# Crystals that contain boron: volume per atom and formation energy

For 18 crystals that contain boron, volume per atom and formation energy were calculated with PBEsol using Quantum ESPRESSO. The results are given below.

```
crystal              volume per atom (Å³)  formation energy (eV/atom)
Ir2B (antifluorite)                 12.28                        0.07
GaBP2 (R3m)                         15.61                       -0.16
CuBO2 (P2_1/c)                      11.08                       -1.56
Nb2VB6 (R-3m)                        8.69                       -0.76
K3TaNb2B2O12 (Amm2)                 13.11                       -2.64
B3AsPN (Cm)                         10.32                       -0.09
Sc2BN3 (P3m1)                       11.46                       -1.02
BSbN2 (P-4m2)                       10.35                        0.27
Al3GaB2N6 (P31m)                     8.93                       -1.10
In3BN4 (P-43m)                      12.34                       -0.07
NaCaBO3 (C2/c)                      12.25                       -2.59
Sc2In2BN5 (R3m)                     10.57                       -0.44
Li3Zr2Ir3B (R3m)                    13.74                       -0.37
FePtB2 (Pmc2_1)                      9.07                       -0.16
CaSiBN (P4/nmm)                     12.48                       -0.66
Ru2B3 (P6_3/mmc)                     9.22                       -0.37
GaInBP3 (Imm2)                      18.43                       -0.08
AlInB2N4 (P3m1)                      9.21                       -0.48
```

The values of formation energy and volume per atom in the table are not related in a clear way. The highest formation energy in the table belongs to BSbN2 (0.27 eV/atom), the lowest to K3TaNb2B2O12 (-2.64 eV/atom).